Table of defect formation energy and maximum gap near the Fermi level for carbon vacancies

The table below lists the defect formation energy and maximum gap near the Fermi level of 11 carbon vacancies. All values were calculated with r2SCAN in GPAW.

```
crystal,crystal structure,defect,defect formation energy (eV),max. gap near the Fermi level (eV)
TiSiC2,P3m1,"C vacancy (site 2 of 6), cell of 35 atoms",1.4,0.60
BaC2S2N2,C2/c,"C vacancy, cell of 27 atoms",2.0,1.77
TiSi4C5,Cm,"C vacancy (site 4 of 5), cell of 29 atoms",3.1,0.58
Si5SnC6,P3m1,"C vacancy (site 2 of 6), cell of 47 atoms",4.6,0.46
ZrSiC2,P3m1,"C vacancy (next to 1 Si and 3 Zr), cell of 31 atoms",1.5,0.59
SrC2,C2/c,"C vacancy, cell of 23 atoms",2.9,0.66
Y3C2I,P-3m1,"C vacancy, cell of 23 atoms",1.8,0.47
Ti2Si3C5,P3m1,"C vacancy (site 2 of 5), cell of 29 atoms",3.0,1.04
Si7SnC8,Cm,"C vacancy (site 8 of 8), cell of 31 atoms",2.9,0.26
CaCO3,R-3c,"C vacancy, cell of 29 atoms",7.1,3.63
HfSiC2,P3m1,"C vacancy (site 4 of 6), cell of 35 atoms",2.1,0.69
```

Of all the crystals listed, the C vacancy in CaCO3 has the highest defect formation energy, at 7.1 eV. The lowest value belongs to the C vacancy in TiSiC2, at 1.4 eV. In this table there is no clear relation between the defect formation energy and the maximum gap near the Fermi level.

All defects considered here are neutral. Their energies refer to exchange of atoms with the pure elements.